Calculated band gap and ionisation energy, films that contain aluminium

For 15 films that contain aluminium, the band gap and ionisation energy were calculated with WC using SIESTA 5.4.2. The results are tabulated below. Structures used here came from an earlier relaxation with PBE.

```
crystal	crystal structure	film	band gap (eV)	ionisation energy (eV)
Al2O3(100)	C2/m	17.4 Å	4.2	7.0
AlGaO3(0001)	R-3	8.9 Å	3.5	6.6
ZnAlInO4(11-20)	R3m	6.6 Å	1.7	6.2
LaAlO3(100)	I4/mcm	10.8 Å	3.7	6.1
AlGa2N3(11-20)	P3m1	6.4 Å	1.8	5.7
Al2Ga3P5(11-20)	R3m	3.9 Å	2.0	5.6
AlP(110)	zinc blende	13.6 Å	1.0	5.5
Al2Ga2AsP3(010)	Cm	7.8 Å	1.7	5.5
AlGa2P3(11-20)	P3m1	5.8 Å	0.5	5.4
Al2In3As2P3(11-20)	R3m	8.3 Å	1.3	5.2
GaAlAs2(11-20)	R3m	6.1 Å	0.3	5.1
AlInBAs3(11-20)	P3m1	7.9 Å	0.9	5.0
AlCuH4(100)	Cmmm	5.9 Å	0.6	4.8
YSc3Al2In3N9(010)	–	7 Å, Al at the surface	0.8	4.7
BaAl2Si2(010)	Pnma	8.5 Å	0.4	3.4
```

- At the top of the range for band gap stood Al2O3(100) with 4.2 eV, and at the bottom stood GaAlAs2(11-20) with 0.3 eV.
- Crystals with a higher ionisation energy mostly had a larger band gap as well.
- One case ran the other way: AlGa2P3(11-20), with the higher ionisation energy (5.4 eV against 5.0 eV for AlInBAs3(11-20)), had a band gap of 0.5 eV, smaller than the 0.9 eV of AlInBAs3(11-20).
- The mean band gap was 3.3 eV among the 4 crystals that contain oxygen and 1.0 eV among the rest.